I calculated the densities of 7 crystals that contain chlorine with PBEsol, using GPAW 26.7.0, and put the results in the table below. The mean atomic mass isn't a calculated result. It follows directly from the formula.

| crystal | structure | density (g/cm³) | mean atomic mass (u) |
|---|---|---|---|
| AlCl | rock salt | 2.00 | 31 |
| LiCl | rock salt | 2.17 | 21 |
| CaCl2 | rutile | 2.20 | 37 |
| NaCl | CsCl type | 2.36 | 29 |
| Cs2InAgCl6 | Fm-3m | 4.17 | 70 |
| CsPbCl3 | cubic perovskite | 4.21 | 89 |
| TlCl | CsCl type | 7.48 | 120 |

I get the highest density for TlCl, 7.48 g/cm³, and the lowest density for AlCl, 2.00 g/cm³. I see a tendency for a higher mean atomic mass to come with a higher density, with a few entries that don't follow it.

It doesn't hold for every pair. For AlCl I get a mean atomic mass of 31 u and a density of 2.00 g/cm³, for LiCl a mean atomic mass of 21 u and a density of 2.17 g/cm³, so AlCl has the higher mean atomic mass but its density is lower. AlCl has heavier atoms than LiCl, yet it is less dense. The reason is that each atom in AlCl occupies 25.87 Å³, while in LiCl it occupies 16.25 Å³.